Using GPAW 26.7.0, the density and volume per atom of 11 crystals of three elements were calculated with PBE. The results are set out in the table below.

| crystal | structure | density (g/cm³) | volume per atom (Å³) |
|---|---|---|---|
| LaCeCl6 | P-6 | 3.8 | 26.90 |
| Y10Si3Ge3 | P-62m | 5.0 | 24.89 |
| NaLiGe2 | C2 | 3.5 | 21.05 |
| AlMo4Se8 | R3m | 6.4 | 20.87 |
| CoNiSn4 | P4/nmm | 8.1 | 20.25 |
| AlGaPt | half-Heusler | 9.1 | 17.77 |
| BaZrS3 | Pnma | 4.3 | 25.29 |
| Ir2B3C | Pmn2_1 | 11.7 | 10.16 |
| GaIr2As | P-6m2 | 13.2 | 16.67 |
| LiCuPt | Imma | 9.5 | 15.40 |
| B5SbN6 | P3m1 | 4.9 | 7.37 |

The density ranges from 3.5 g/cm³ for NaLiGe2 to 13.2 g/cm³ for GaIr2As. Crystals with a higher density mostly have a smaller volume per atom. An exception is AlGaPt: its density is higher than that of B5SbN6 (9.1 g/cm³ against 4.9 g/cm³), yet its volume per atom is larger (17.77 Å³ against 7.37 Å³). Density is the mean atomic mass divided by the volume per atom. For AlGaPt the volume per atom is larger than for B5SbN6, but the mean atomic mass is 97.3 u against 21.7 u, and this heavier mass is why AlGaPt ends up denser. The comparison of BaZrS3 with NaLiGe2 provides a further case. For BaZrS3 the density is 4.3 g/cm³, which is higher than the 3.5 g/cm³ found for NaLiGe2, and yet the volume per atom of BaZrS3, at 25.29 Å³, is larger than that of NaLiGe2, at 21.05 Å³. The larger volume per atom of BaZrS3 would by itself make it less dense than NaLiGe2. Its atoms, however, are heavier on average, at 64.9 u against 43.8 u, and this is what makes BaZrS3 the denser crystal, because density is the mean atomic mass divided by the volume per atom.